The table below lists the maximum shift of a host atom and gap between filled and empty levels of 10 point defects in crystals that contain oxygen, calculated with PBE in Quantum ESPRESSO.

```
crystal     crystal structure                                                                  defect  max. shift of a host atom (Å)  gap between filled and empty levels (eV)
ScAlGa2O6                  Cm                     O vacancy (next to 1 Ga and 2 Sc), cell of 29 atoms                           1.09                                     2.610
BiFeO3                    R3c                                     Fe-on-Bi antisite, cell of 30 atoms                           0.43                                     0.731
MgZn3Cd2O6               P3m1                                       Mg interstitial, cell of 37 atoms                           0.38                                     0.000
LiTaO3                    R3c                                     Li-on-Ta antisite, cell of 40 atoms                           0.28                                     0.000
BaZrO3                   Cmmm   Zr vacancy, +0.8% biaxial strain in the (110) plane, cell of 29 atoms                           0.28                                     0.000
ZrO2                     Pbcn                                       Zr interstitial, cell of 25 atoms                           0.25                                     0.020
ZrHf3O8                  Pmm2                                       Zr interstitial, cell of 25 atoms                           0.20                                     1.040
NaAlO2                   R-3m  Al vacancy, +1.2% biaxial strain in the (0001) plane, cell of 27 atoms                           0.20                                     0.000
Mg4SiGeO8                P3m1                       Ge-on-Mg antisite (site 1 of 2), cell of 28 atoms                           0.20                                     2.127
HfTiO4                     Pc                               O vacancy (site 2 of 4), cell of 23 atoms                           0.11                                     0.382
```

The maximum shift of a host atom ranges from 0.11 Å for the O vacancy in HfTiO4 to 1.09 Å for the O vacancy in ScAlGa2O6. There is no evident relation in this table between the maximum shift of a host atom of a crystal and its gap between filled and empty levels.